Table of minimum direct gap and volume per atom, crystals of three elements

The table lists 11 crystals of three elements with their minimum direct gap and volume per atom, calculated with PBE+D3 in SIESTA. The column of mean atomic mass was obtained from the formula alone.

| crystal | minimum direct gap (eV) | volume per atom (Å³) | mean atomic mass (u) |
|---|---|---|---|
| BaSnF4 (P4/nmm) | 3.59 | 17.87 | 55.3 |
| RbK5S6 (Amm2) | 1.75 | 31.00 | 39.4 |
| CaCu2O2 (I4_1/amd) | 1.40 | 13.05 | 39.8 |
| K4CdP2 (R-3m) | 1.04 | 35.73 | 47.2 |
| Rb5PI2 (P4/mmm) | 0.86 | 53.76 | 89.0 |
| K2SnTe3 (Cmce) | 0.83 | 36.69 | 96.6 |
| ZnCdTe2 (P3m1) | 0.81 | 32.06 | 108.2 |
| Ga2AsP (P3m1) | 0.81 | 22.30 | 61.3 |
| Cd4TeSe3 (P-43m) | 0.62 | 29.73 | 101.8 |
| CdHgS2 (P-4m2) | 0.40 | 25.06 | 94.3 |
| HgCdTe2 (P-4m2) | 0.18 | 34.35 | 142.1 |

The minimum direct gap ranges from 0.18 eV for HgCdTe2 to 3.59 eV for BaSnF4. Where the minimum direct gap is larger, the mean atomic mass is mostly lower. Against the tendency, the mean atomic mass of ZnCdTe2 is higher than that of CdHgS2 (108.2 u against 94.3 u), although ZnCdTe2 has the larger minimum direct gap (0.81 eV against 0.40 eV). An exception is also observed between BaSnF4 and CaCu2O2. With minimum direct gap values of 3.59 eV and 1.40 eV, the larger minimum direct gap belongs to BaSnF4. However, the mean atomic mass of BaSnF4 (55.3 u) is higher than that of CaCu2O2 (39.8 u). The 5 crystals that contain cadmium have a mean minimum direct gap of 0.61 eV, the others one of 1.54 eV.